Table of shear modulus, longitudinal speed of sound, effective hole mass and bulk modulus for crystals that contain scandium

The values in the following table are the shear modulus, longitudinal speed of sound, effective hole mass and bulk modulus of 8 crystals that contain scandium. I obtained them from PBE calculations carried out in the unnamed plane-wave code.

\begin{tabular}{lrrrrr}
\hline
crystal & structure & shear modulus (GPa) & longitudinal speed of sound (km/s) & hole mass (mₑ) & bulk modulus (GPa) \\
\hline
ScAlIn4N6 & Cm & 57 & 6.029 & 0.4 & 133.32 \\
Sc2B2S5O & C2 & 29 & 6.380 & 0.6 & 71.66 \\
Sc4Se2SO3 & C2 & 34 & 6.049 & 0.6 & 104.10 \\
ScAlO3 & P4/mbm & 120 & 9.305 & 0.7 & 198.40 \\
Sc8Al2GaInN12 & P-1 & 126 & 8.741 & 0.7 & 200.44 \\
LaSc2AlO6 & R3 & 64 & 7.080 & 2.2 & 153.92 \\
ScInSi2O7 & C2 & 65 & 7.664 & 2.4 & 153.22 \\
Sc2Si2O7 & C2/m & 72 & 8.763 & 3.3 & 158.20 \\
\hline
\end{tabular}

No crystal here exceeds the effective hole mass of Sc2Si2O7, which is 3.3 mₑ, and none falls below that of ScAlIn4N6, which is 0.4 mₑ. Where one crystal has a higher longitudinal speed of sound than another, its effective hole mass is usually larger too. The tendency does not hold for ScAlO3 and ScInSi2O7: with 9.305 km/s the longitudinal speed of sound of ScAlO3 is higher than the 7.664 km/s of ScInSi2O7, while the effective hole mass of ScAlO3, 0.7 mₑ, is smaller than that of ScInSi2O7, 2.4 mₑ.